Using LDA in FLEUR, we calculated the net spin moment per atom and density of states near the Fermi level of 10 crystals that contain cobalt, and the results are collected in the table below. The structures used here come from an earlier relaxation with PBEsol, a different method from the one used for the values. Mean atomic masses come straight from the formulae rather than from the calculations.

| crystal | mean atomic mass (u) | net moment per atom (μB) | DOS within 0.2 eV of the Fermi level (states/eV per atom) |
|---|---|---|---|
| CoO (rock salt) | 37.5 | 1.2 | 2.011 |
| Al2Co (CdI2 type) | 37.6 | 0.0 | 0.697 |
| ZrVCo4Si4 (C2/m) | 49.0 | 0.0 | 0.615 |
| Al2CoAg (P4/mmm) | 55.2 | 0.1 | 0.480 |
| FeCo3 (Cu3Au type) | 58.2 | 1.6 | 1.597 |
| CdCoS2 (R3m) | 58.9 | 0.4 | 0.696 |
| Fe4Co3Pt (Im-3m) | 74.4 | 2.1 | 1.234 |
| CoNiPd2 (Pmm2) | 82.6 | 0.8 | 1.098 |
| CoRu7 (Cmmm) | 95.8 | 0.5 | 1.883 |
| Co3NiIr2 (C2/m) | 103.3 | 0.8 | 1.399 |

The density of states near the Fermi level and the net spin moment per atom move together for most of these crystals, a higher density of states near the Fermi level generally coming with a larger net spin moment per atom. One pair that breaks the pattern is CoRu7 and Fe4Co3Pt. Although CoRu7 has a higher density of states near the Fermi level (1.883 states/eV per atom, compared with 1.234 states/eV per atom for Fe4Co3Pt), its net spin moment per atom is smaller (0.5 μB, compared with 2.1 μB).